The mean nearest-neighbour distance, density of states near the Fermi level and Fermi velocity of 10 crystals of space group P6_3/mmc were calculated with r2SCAN, using VASP, and are collected in the table. The mean atomic mass is not a result of the calculations but follows directly from the chemical formula.

\begin{tabular}{lrrrr}
\hline
crystal & mean atomic mass (u) & mean nearest-neighbour distance (Å) & DOS within 0.2 eV of the Fermi level (states/eV per atom) & mean Fermi velocity (×10⁵ m/s) \\
\hline
PtB & 103 & 1.98 & 0.368 & 6.3 \\
MgB & 18 & 2.06 & 0.221 & 11.2 \\
WP & 107 & 2.35 & 0.894 & 4.4 \\
CrGe & 62 & 2.42 & 0.645 & 2.8 \\
Ni & 59 & 2.46 & 1.204 & 2.7 \\
YS & 60 & 2.69 & 0.722 & 4.6 \\
TiSb & 85 & 2.74 & 1.352 & 2.1 \\
Re & 186 & 2.74 & 0.678 & 5.6 \\
Pt & 195 & 2.76 & 1.663 & 3.6 \\
Ag & 108 & 2.90 & 0.266 & 14.2 \\
\hline
\end{tabular}

The density of states near the Fermi level ranges from 0.221 states/eV per atom for MgB to 1.663 states/eV per atom for Pt. A higher density of states near the Fermi level generally goes with a lower Fermi velocity in this set. Comparing WP with CrGe gives a counterexample. The density of states near the Fermi level of WP (0.894 states/eV per atom) exceeds that of CrGe (0.645 states/eV per atom), while the Fermi velocity of WP (4.4 ×10⁵ m/s) is higher than that of CrGe (2.8 ×10⁵ m/s).